For 10 crystals with the cubic perovskite structure, we calculated lattice parameters a with PBE as implemented in VASP, and the results are collected below. The formula alone gives the mean atomic mass, so that column does not depend on the calculations.

| crystal | mean atomic mass (u) | a (Å) |
|---|---|---|
| ScSbTe3 | 109.9 | 5.68 |
| CaTiSe3 | 65.0 | 4.99 |
| RuBrF3 | 47.6 | 4.18 |
| KTaSe3 | 91.4 | 5.11 |
| BaTiH3 | 37.6 | 4.12 |
| PbZrO3 | 69.3 | 4.19 |
| InWSe3 | 107.1 | 5.01 |
| LiBC3 | 10.8 | 3.42 |
| CrInF3 | 44.8 | 4.24 |
| TiSiTe3 | 91.8 | 5.32 |

There is a clear tendency in the table for a larger lattice parameter a to come with a higher mean atomic mass. The tendency does not hold for CaTiSe3 and PbZrO3. The lattice parameter a is 4.99 Å for CaTiSe3 and 4.19 Å for PbZrO3, while the mean atomic mass is 65.0 u and 69.3 u respectively, so the mean atomic mass of CaTiSe3 is lower. With lattice parameters a of 4.99 Å and 5.01 Å, CaTiSe3 and InWSe3 are almost alike in this respect, yet their mean atomic masses differ clearly (65.0 u and 107.1 u).